### Calculated electron affinity, mean nearest-neighbour distance and minimum direct gap across sheets that contain lead

We calculated the electron affinity, mean nearest-neighbour distance and minimum direct gap of 11 sheets that contain lead. The method was LDA, and the program was SIESTA. The results fill the table below.

```
crystal	form	electron affinity (eV)	mean nearest-neighbour distance (Å)	minimum direct gap (eV)
PbF4	3 layers	9.12	2.0542	1.7
Sc2Pb2S5	single layer	5.87	2.6690	1.5
PbBi2Te4	single layer	4.49	3.1026	1.3
PbCl2	single layer	4.41	2.8767	3.5
PbBrF	single layer	4.32	2.7049	3.3
PbClF	single layer	3.98	2.6546	4.1
PbI2	turned 180°, I over I	3.69	3.1896	2.6
PbSe	single layer	3.40	2.8086	1.2
PbSeO3	2 layers	3.03	1.8813	3.0
SnPb2O3	2 layers	2.93	2.2485	1.7
CdPb5O6	single layer	2.09	2.2496	2.5
```

PbF4 has the largest electron affinity in the table, at 9.12 eV. CdPb5O6 has the smallest, at 2.09 eV. In this set, the mean nearest-neighbour distance does not track the electron affinity. The two seem unrelated. Split the table in two. The 3 crystals that contain oxygen average 2.68 eV in electron affinity, the rest 4.91 eV.